**Crystals of space group P2/m that contain palladium and their calculated degree of spin polarisation near the Fermi level, net spin moment per atom, lattice parameter a and lattice parameter b**

Below are the degree of spin polarisation near the Fermi level, net spin moment per atom, lattice parameter a and lattice parameter b of 9 crystals of space group P2/m that contain palladium. All values were calculated at the PBEsol level with Quantum ESPRESSO.

```
crystal,degree of spin polarisation (%),net moment per atom (μB),a (Å),b (Å)
Ni7Pd,79.52,0.6,4.3080,2.5182
CoNi2Pd,78.01,0.9,4.3764,2.5654
FeCoNiPd,67.97,1.4,4.3405,2.6072
CoNiPd2,77.42,0.8,4.4695,2.6480
CoNiPdPt,71.76,0.8,4.4759,2.6613
Ni2PdPt,70.05,0.5,4.4519,2.6637
FeCoPd2,70.51,1.4,4.5136,2.6760
FeNiPd2,69.71,1.1,4.4967,2.6766
CoPd2Pt,58.15,0.7,4.6503,2.7058
```

At the upper end of the lattice parameter a values is CoPd2Pt with 4.6503 Å. At the lower end is Ni7Pd with 4.3080 Å. As a rule, though not without exceptions, a larger lattice parameter b goes together with a larger lattice parameter a in this table. Compare FeCoNiPd with CoNi2Pd. The lattice parameter b is 2.6072 Å for FeCoNiPd and 2.5654 Å for CoNi2Pd, so it is larger for FeCoNiPd, yet the lattice parameter a of FeCoNiPd, 4.3405 Å, is smaller than the 4.3764 Å of CoNi2Pd. Of the crystals listed, 3 contain platinum. Their mean lattice parameter a is 4.5260 Å, while the others have a mean of 4.4174 Å.